## Computed heat capacity at 300 K, entropy at 298 K, longitudinal speed of sound and linear thermal expansion coefficient at 300 K for crystals that contain strontium

This table gives calculated values, not measured ones: the heat capacity at 300 K, entropy at 298 K, longitudinal speed of sound and linear thermal expansion coefficient at 300 K of 7 crystals that contain strontium, obtained with PBEsol in VASP 6.6.1.

| crystal | structure | isobaric heat capacity at 300 K (J/(K·mol of atoms)) | entropy at 298 K (J/(K·mol of atoms)) | longitudinal speed of sound (km/s) | linear thermal expansion at 300 K (×10⁻⁶/K) |
|---|---|---|---|---|---|
| Sr3PbF8 | Pm-3m | 23.59 | 29.4 | 4.690 | 18.8 |
| SrMg | CsCl type | 25.51 | 43.7 | 3.782 | 22.5 |
| SrBr2 | fluorite | 25.52 | 46.8 | 3.338 | 24.8 |
| BaSr3Te4 | Pm-3m | 25.01 | 47.2 | 3.516 | 15.2 |
| Sr2Sn | Pnma | 24.85 | 47.6 | 3.184 | 15.5 |
| BaSr2Hg3 | P-3m1 | 26.03 | 56.5 | 2.582 | 23.2 |
| Ba3Sr | Fm-3m | 26.14 | 60.8 | 2.225 | 19.9 |

The table shows a tendency for the longitudinal speed of sound to decrease as the entropy at 298 K increases. The tendency does not hold between BaSr3Te4 and SrBr2: the entropy at 298 K is 47.2 J/(K·mol of atoms) for BaSr3Te4 and 46.8 J/(K·mol of atoms) for SrBr2, but the longitudinal speed of sound is 3.516 km/s for BaSr3Te4 and 3.338 km/s for SrBr2, so BaSr3Te4 has the higher longitudinal speed of sound.